# Calculated substitution energy, change in volume per atom and density of states near the Fermi level for tin-doped crystals

All values of substitution energy, change in volume per atom and density of states near the Fermi level in this table come from r2SCAN calculations performed with the unnamed code on 6 tin-doped crystals.

| crystal | crystal structure | defect | substitution energy (eV) | change in volume (%) | DOS within 0.4 eV of the Fermi level (states/eV per atom) |
|---|---|---|---|---|---|
| AlPt3 | Cu3Au type | Sn-doped, cell of 32 atoms | 1.354 | 1.37 | 0.560 |
| Zr5Ge3 | P6_3/mcm | Sn-doped, cell of 32 atoms | 0.880 | 1.27 | 0.505 |
| Cu3SbSe4 | I-42m | Sn-doped, cell of 32 atoms | -0.978 | -0.40 | 0.350 |
| Ti5Se4 | I4/m | Sn-doped, cell of 27 atoms | 3.195 | 2.72 | 0.654 |
| IrGe4 | P3_121 | Sn-doped, cell of 30 atoms | 0.142 | 1.47 | 0.209 |
| TiSiGe | F222 | Sn-doped, cell of 36 atoms | 0.907 | 2.01 | 0.358 |

- Crystals with a larger change in volume per atom tend to have a higher substitution energy as well.
- One deviation concerns Sn-doped IrGe4 and Sn-doped AlPt3, where the change in volume per atom is larger for Sn-doped IrGe4 (1.47 %, compared with 1.37 % for Sn-doped AlPt3) but the substitution energy of Sn-doped IrGe4 (0.142 eV) is lower than that of Sn-doped AlPt3 (1.354 eV).
- Across the table, the change in volume per atom ranges from -0.40 % for Sn-doped Cu3SbSe4 to 2.72 % for Sn-doped Ti5Se4.

Only neutral defects are considered here, and the atoms involved are exchanged with the pure elements.